### Computed ionisation energy, band gap and electron affinity of selected films with (001) faces that contain oxygen

For 12 films with (001) faces that contain oxygen, we calculated the ionisation energy, band gap and electron affinity with HSE06@PBE, using GPAW, and collect the results in the following table. The crystal structures used here had been relaxed beforehand with PBE.

```
crystal	crystal structure	film	ionisation energy (eV)	band gap (eV)	electron affinity (eV)
HfO2(001)	P2_1/c	7.9 Å	8.44	6.12	2.329
CaWO4(001)	I4_1/a	5.8 Å	8.78	6.11	2.669
ZrSiO4(001)	I4_1/a	10.6 Å	8.67	6.05	2.621
CaMoO4(001)	I4_1/a	11.6 Å	8.69	5.15	3.536
ZnP2O6(001)	C2/c	9.5 Å	8.68	4.34	4.338
CaO(001)	rock salt	19.4 Å	5.34	4.33	1.006
MgSiO3(001)	C2/m	11.1 Å	7.44	4.32	3.119
Ba2HfO4(001)	I4/mmm	6.8 Å	4.83	3.89	0.940
SrO(001)	rock salt	10.4 Å	4.83	3.77	1.064
Mg2ZnO3(001)	Immm	18.1 Å	5.80	3.11	2.686
GeO2(001)	Pa-3	7.1 Å	9.28	3.08	6.197
KNa2AuO2(001)	Pnnm	7.9 Å	4.14	2.55	1.593
```

Of all entries, GeO2(001) shows the largest electron affinity, at 6.197 eV, while Ba2HfO4(001) shows the smallest electron affinity, at 0.940 eV. Looking down the table, one sees that the electron affinity mostly follows the ionisation energy: crystals with a higher ionisation energy usually have a larger electron affinity. The trend does not hold for HfO2(001) and Mg2ZnO3(001). Although HfO2(001) has the higher ionisation energy of the two (8.44 eV against 5.80 eV), its electron affinity is smaller than that of Mg2ZnO3(001) (2.329 eV against 2.686 eV). The comparison of CaWO4(001) with ZnP2O6(001) gives a further counterexample. The ionisation energy is higher for CaWO4(001) (8.78 eV) than for ZnP2O6(001) (8.68 eV), while the electron affinity is smaller for CaWO4(001) (2.669 eV) than for ZnP2O6(001) (4.338 eV).